Bulk modulus, elastic constant C44 and minimum optical phonon frequency of crystals that contain tin

The table below holds calculated values of bulk modulus, elastic constant C44 and minimum optical phonon frequency for 12 crystals that contain tin. All of them come from PET-OMat-S runs in UPET.

```
crystal            bulk modulus (GPa)  C44 (GPa)  min. optical phonon at Γ (cm⁻¹)
K4SnP2 (R-3m)                    12.8          7                             −144
NiSnAs2 (R3m)                    65.8         12                               41
AgAu2Sn (P4/mmm)                 88.8         21                               54
Si3GeSn2 (P3m1)                  53.8         23                               40
NiAuSn (I4/mmm)                 102.5         24                               56
MgCdSnS3 (P3m1)                  63.9         30                               60
Hf4Sn3 (P6/mmm)                 107.6         43                               43
CoAuSn2 (P-3m1)                  94.2         48                               92
Ni2AgSn (Heusler)               133.4         70                              139
Si2SnC5 (P3m1)                  165.0         83                               76
HfSi5SnC5 (P3m1)                153.2         99                               63
SiSn3C4 (P-43m)                 142.3        128                              140
```

K4SnP2 shows the lowest minimum optical phonon frequency, −144 cm⁻¹, and SiSn3C4 the highest, 140 cm⁻¹. A higher minimum optical phonon frequency tends to go with a higher elastic constant C44. NiAuSn and Hf4Sn3 go against this tendency: NiAuSn has the higher minimum optical phonon frequency (56 cm⁻¹ against 43 cm⁻¹), yet its elastic constant C44 is lower (24 GPa against 43 GPa). Check the table for negative frequencies first. Each one represents an imaginary mode, and a single imaginary mode is enough to show that the structure is unstable in this form.